# Band gaps across crystals of space group I-42d

We calculate the band gaps of 8 crystals of space group I-42d with HLE17, running VASP, and collect the results in this table. The calculations start from structures already relaxed with HSE06. The calculations do not produce the mean atomic mass. We compute it from the formula.

```
crystal  mean atomic mass (u)  band gap (eV)
SiO2                     20.0            7.1
GeO2                     34.9            4.7
SnO2                     50.2            3.1
GeS2                     45.6            3.1
ZnSiP2                   38.9            2.3
ScAgS2                   54.2            2.3
MgSiAs2                  50.6            1.9
CdGeP2                   61.7            1.1
```

In most cases, a crystal whose mean atomic mass is higher has a smaller band gap. The tendency does not hold for SnO2 and ZnSiP2. Although SnO2 has a higher mean atomic mass (50.2 u, against 38.9 u for ZnSiP2), its band gap of 3.1 eV is larger than the 2.3 eV of ZnSiP2. SiO2 has the largest band gap in the table, at 7.1 eV, and CdGeP2 has the smallest, at 1.1 eV.